# Calculated Debye temperature, estimated Vickers hardness and mean nearest-neighbour distance for crystals of space group Pm that contain phosphorus

Listed here are 13 crystals of space group Pm that contain phosphorus with their Debye temperature, estimated Vickers hardness and mean nearest-neighbour distance. These are calculated values, obtained with PET-OMAD-S in UPET 0.3.1, not measurements.

```
crystal         elastic Debye temperature (K)  estimated Vickers hardness (GPa)  mean nearest-neighbour distance (Å)
Al2Ga2PN3                              545.15                                10                               1.9681
Al5In3Sb3As2P3                         284.60                                 4                               2.4804
GaIn3As2P2                             269.69                                 4                               2.4896
Al4AsP3                                433.21                                 5                               2.3371
Al3GaSb3P                              287.57                                 4                               2.5165
GaInAsP                                293.03                                 5                               2.4354
Al3GaAs2P2                             400.11                                 6                               2.3852
AlIn3As3P                              266.04                                 4                               2.5071
GaIn3SbAs2P                            237.65                                 4                               2.5332
AlGaAsP                                380.20                                 6                               2.3822
Al3InP4                                417.28                                 6                               2.3830
AlIn7Sb3As2P3                          234.50                                 4                               2.5616
In2AsP                                 257.39                                 4                               2.5738
```

Broadly, the Debye temperature moves against the mean nearest-neighbour distance: a larger mean nearest-neighbour distance mostly goes with a lower Debye temperature. One exception is Al3GaSb3P. Its mean nearest-neighbour distance is larger than that of GaIn3As2P2 (2.5165 Å against 2.4896 Å), yet its Debye temperature is higher (287.57 K against 269.69 K).

Among these crystals the Debye temperature is highest for Al2Ga2PN3 and lowest for AlIn7Sb3As2P3, with values of 545.15 K and 234.50 K. Averaged over the 8 crystals that contain indium, the Debye temperature is 282.52 K, compared with 409.25 K for the rest.